Point defects in crystals that contain germanium: distance to the site's neighbours, maximum gap near the Fermi level, substitution energy and change in volume per atom

For 9 point defects in crystals that contain germanium, we calculated the distance to the site's neighbours, maximum gap near the Fermi level, substitution energy and change in volume per atom with PBEsol, using the unnamed code. The results are collected in the table that follows.

| crystal | crystal structure | defect | mean distance to neighbours (Å) | max. gap near the Fermi level (eV) | substitution energy (eV) | change in volume (%) |
|---|---|---|---|---|---|---|
| Si3Ge4 | Imm2 | P-doped, cell of 28 atoms | 2.411 | 0.21 | 0.44 | −0.315 |
| Si4Ge | R-3m | B-doped, cell of 40 atoms | 2.089 | 0.34 | 0.85 | −2.277 |
| Ti2Pt2SiGe | P-4m2 | Ir-doped, cell of 24 atoms | 2.522 | 0.82 | 0.70 | −0.046 |
| Ge3N4 | Fd-3m | C-doped, cell of 28 atoms | 1.988 | 1.36 | 3.26 | 0.973 |
| Cd2SiGeO6 | R3 | Sb-doped, cell of 40 atoms | 2.021 | 1.53 | 4.82 | 4.458 |
| SiGe5N8 | Cc | C-doped, cell of 28 atoms | 1.897 | 1.55 | 3.11 | 0.789 |
| SiGeSn2O8 | P2 | Al-doped, cell of 48 atoms | 1.900 | 2.13 | −1.56 | −0.033 |
| CaTiGeO5 | C2/c | In-doped, cell of 32 atoms | 2.129 | 3.09 | 6.91 | 2.439 |
| SiGeN2O | P2_1 | Ga-doped, cell of 30 atoms | 1.873 | 3.47 | 4.27 | 2.475 |

The highest substitution energy belongs to In-doped CaTiGeO5 (6.91 eV), while Al-doped SiGeSn2O8 has the lowest (−1.56 eV). There is a general tendency in the table for a larger change in volume per atom to go along with a higher substitution energy. One exception is Al-doped SiGeSn2O8. Its change in volume per atom of −0.033 % is larger than the −2.277 % of B-doped Si4Ge, but its substitution energy, at −1.56 eV, is lower than that of B-doped Si4Ge, at 0.85 eV. All defects are treated as neutral, with energies given for atoms exchanged with the pure elements.